## Computed densities of selected crystals that contain nickel

In the table, calculated values of the densities are given for 11 crystals that contain nickel. The calculations were performed with the unnamed plane-wave code at the r2SCAN level. The mean atomic mass is not a result of the calculations but follows directly from the chemical formula.

| crystal | density (g/cm³) | mean atomic mass (u) |
|---|---|---|
| YNiSb (half-Heusler) | 7.1 | 90 |
| NiPdSi (P-62m) | 8.6 | 64 |
| NiCu2O4 (I4_1/a) | 6.2 | 36 |
| VCoNiSi3 (R3m) | 5.4 | 42 |
| NiSn2 (P-3m1) | 8.1 | 99 |
| Ni3PdSi8 (Pm-3m) | 5.1 | 42 |
| Zr12MnNiTe4 (P-62m) | 7.5 | 95 |
| Ti4Ni3PdSi4 (Pm) | 6.1 | 49 |
| Mg4ZnNi3O8 (P-6m2) | 4.4 | 29 |
| Ba6Ni5S15 (R32) | 4.5 | 61 |
| Ni2BC (P-1) | 6.9 | 35 |

A higher mean atomic mass is, in most cases, accompanied by a higher density. Not every pair fits. For Ba6Ni5S15 the mean atomic mass is 61 u and the density is 4.5 g/cm³. For Ni2BC they are 35 u and 6.9 g/cm³. The density of Ba6Ni5S15 is lower, although its mean atomic mass is higher. Heavier atoms and a lower density are both found for Ba6Ni5S15 relative to Ni2BC. The explanation lies in the room the atoms take up: a volume per atom of 22.9 Å³ is obtained for Ba6Ni5S15, compared with 8.4 Å³ for Ni2BC. With density given by mean atomic mass over volume per atom, the volume difference determines the order. The highest density in the table is found for NiPdSi (8.6 g/cm³), and the lowest for Mg4ZnNi3O8 (4.4 g/cm³).